The following table gives the longitudinal speed of sound and Debye temperature for 18 crystals of space group Pm that contain phosphorus. These values come from PET-OMat-S calculations carried out in UPET 0.3.1.

```
crystal,longitudinal speed of sound (km/s),elastic Debye temperature (K)
Al6Sb3As2P,5.2,331
Al3Ga2In3As6P2,4.9,314
Y3Sc3FeSbP,4.8,316
AlGaIn4P6,5.1,330
Ru3W3P2,5.2,358
MnNiB2P2,7.2,616
Ga3In3SbAsP4,4.6,295
Ta2WMoP4,5.4,392
In2AsP,4.3,261
Al4Ga2Sb3P3,5.2,332
Al6As5P,6.0,400
Al3In5Sb6P2,4.0,234
AlGa2In3P6,5.4,348
Al4Ga2Sb3As2P,4.9,312
CeYZn2Cu2P4,5.0,337
Ga3In3SbAs4P,4.2,261
In6SbAsP4,4.2,257
Al3In3SbAs2P3,4.8,302
```

- The highest longitudinal speed of sound in the set belongs to MnNiB2P2, at 7.2 km/s, while Al3In5Sb6P2 has the lowest longitudinal speed of sound, at 4.0 km/s.
- Where the longitudinal speed of sound is higher, the Debye temperature is usually higher too.
- Compared with CeYZn2Cu2P4, Al6Sb3As2P has a higher longitudinal speed of sound (5.2 km/s against 5.0 km/s) but a lower Debye temperature (331 K against 337 K), contrary to the trend.
- Al4Ga2Sb3As2P and Y3Sc3FeSbP likewise do not follow the tendency. The longitudinal speed of sound is higher for Al4Ga2Sb3As2P (4.9 km/s) than for Y3Sc3FeSbP (4.8 km/s), whereas the Debye temperature is lower for Al4Ga2Sb3As2P (312 K) than for Y3Sc3FeSbP (316 K).
- Averaged over the 9 crystals that contain indium, the longitudinal speed of sound is 4.6 km/s, against 5.4 km/s for the other crystals.